Crystals that contain cobalt: net spin moments per atom

Quantum ESPRESSO 7.5 was used with PBEsol to calculate the net spin moments per atom of the 13 crystals that contain cobalt tabulated below. The mean atomic mass is not a calculated result. It follows directly from the chemical formula.

```json
[
  {"crystal": "CoO", "structure": "Cmc2_1", "mean atomic mass (u)": 37, "net moment per atom (μB)": 0.0},
  {"crystal": "VCo6Ge6", "structure": "P6/mmm", "mean atomic mass (u)": 65, "net moment per atom (μB)": 0.1},
  {"crystal": "CoPd4PtSi3", "structure": "Pm", "mean atomic mass (u)": 85, "net moment per atom (μB)": 0.1},
  {"crystal": "Co8As3P", "structure": "Pm", "mean atomic mass (u)": 61, "net moment per atom (μB)": 0.1},
  {"crystal": "Al2CoAg", "structure": "P4/mmm", "mean atomic mass (u)": 55, "net moment per atom (μB)": 0.1},
  {"crystal": "CoCuIr4O8", "structure": "F-43m", "mean atomic mass (u)": 73, "net moment per atom (μB)": 0.2},
  {"crystal": "Mg5CoO6", "structure": "P3m1", "mean atomic mass (u)": 23, "net moment per atom (μB)": 0.2},
  {"crystal": "V2CoRuO6", "structure": "R3", "mean atomic mass (u)": 36, "net moment per atom (μB)": 0.3},
  {"crystal": "TiCo2PbO6", "structure": "R3", "mean atomic mass (u)": 47, "net moment per atom (μB)": 0.3},
  {"crystal": "Fe3CoB4", "structure": "Pmn2_1", "mean atomic mass (u)": 34, "net moment per atom (μB)": 0.4},
  {"crystal": "CoNi2PdPt", "structure": "Pm", "mean atomic mass (u)": 96, "net moment per atom (μB)": 0.7},
  {"crystal": "Mn2CoNi4Pd", "structure": "Pmmm", "mean atomic mass (u)": 64, "net moment per atom (μB)": 1.2},
  {"crystal": "MnFe6Co", "structure": "P4/mmm", "mean atomic mass (u)": 56, "net moment per atom (μB)": 2.0}
]
```

MnFe6Co has the largest net spin moment per atom of all entries, at 2.0 μB. At the other end is CoO, with 0.0 μB. No consistent link between mean atomic mass and net spin moment per atom is apparent in these data.